The layer spacing and mean nearest-neighbour distance of 14 sheets that contain selenium were calculated with PET-OMat-S+D3(BJ) in UPET and are listed below.

```
crystal,form,layer spacing (Å),mean nearest-neighbour distance (Å)
BiSb3Te3Se3,3 layers,9.77,2.93
BiSbTeSe2,"parallel, Se over Te",9.66,2.90
Sb4Te4SeS,2 layers,9.74,2.90
Sb2Se3,"turned 180°, Se over a deeper Se",9.56,2.83
ScSbTeSe2,2 layers,9.58,2.80
Sc2BiSbTe2Se4,2 layers,9.67,2.80
Sb4Te2SeS3,2 layers,9.54,2.78
ZrSe2,5 layers,6.04,2.69
ZrHfSe3S,2 layers,6.02,2.61
In2SeS,"turned 180°, Se over S",8.91,2.60
Hg3AsSe3SI,2 layers,4.88,2.53
Pt3Se5S,2 layers,4.98,2.47
Mo3TeSeS4,3 layers,6.38,2.44
AuAsP2Se7,2 layers,5.83,2.25
```

The layer spacing is largest for BiSb3Te3Se3 (9.77 Å) and smallest for Hg3AsSe3SI (4.88 Å). The mean nearest-neighbour distance tends to be larger where the layer spacing is larger. Counterexample: In2SeS and ZrSe2. Layer spacing: 8.91 Å and 6.04 Å. Mean nearest-neighbour distance: 2.60 Å and 2.69 Å. So In2SeS has the larger layer spacing and yet the smaller mean nearest-neighbour distance. Another exception follows from the values. Layer spacing: Mo3TeSeS4 6.38 Å, ZrHfSe3S 6.02 Å. Mean nearest-neighbour distance: Mo3TeSeS4 2.44 Å, ZrHfSe3S 2.61 Å. Thus Mo3TeSeS4 has the larger layer spacing of the two, while its mean nearest-neighbour distance is smaller. Average layer spacing of the 7 crystals that contain antimony: 9.65 Å. Of the others: 6.15 Å.